**Formation energy and maximum atomic spin moment of crystals that contain niobium**

For 7 crystals that contain niobium, the formation energy and maximum atomic spin moment given below were calculated with PBE using Quantum ESPRESSO 7.5. The mean atomic mass follows directly from the composition and is not a result of the calculations.

| crystal | formation energy (eV/atom) | mean atomic mass (u) | max. spin moment of an atom (μB) |
|---|---|---|---|
| Sr3NbRu2O9 (Cmmm) | -2.1943 | 47 | 0.826 |
| HfTi2NbO8 (Pm) | -2.9841 | 41 | 0.219 |
| NbFeO4 (I-4m2) | -1.9938 | 35 | 3.785 |
| HfTiTaNbO8 (Cmm2) | -2.8973 | 52 | 0.585 |
| TiNbO4 (I-4m2) | -2.7786 | 34 | 0.355 |
| Li2NbMn3O8 (C2/m) | -2.0216 | 29 | 3.159 |
| TaNb2Co8Mo (P-4m2) | -0.1040 | 78 | 0.585 |

NbFeO4 has the largest maximum atomic spin moment in the table, at 3.785 μB, and HfTi2NbO8 the smallest, at 0.219 μB. In most cases the formation energy is higher where the maximum atomic spin moment is larger.

Although the maximum atomic spin moment of Li2NbMn3O8 is larger than that of TaNb2Co8Mo (3.159 μB against 0.585 μB), its formation energy is lower (-2.0216 eV/atom against -0.1040 eV/atom). The mean maximum atomic spin moment is 0.386 μB for the 3 crystals that contain titanium and 2.089 μB for the remainder.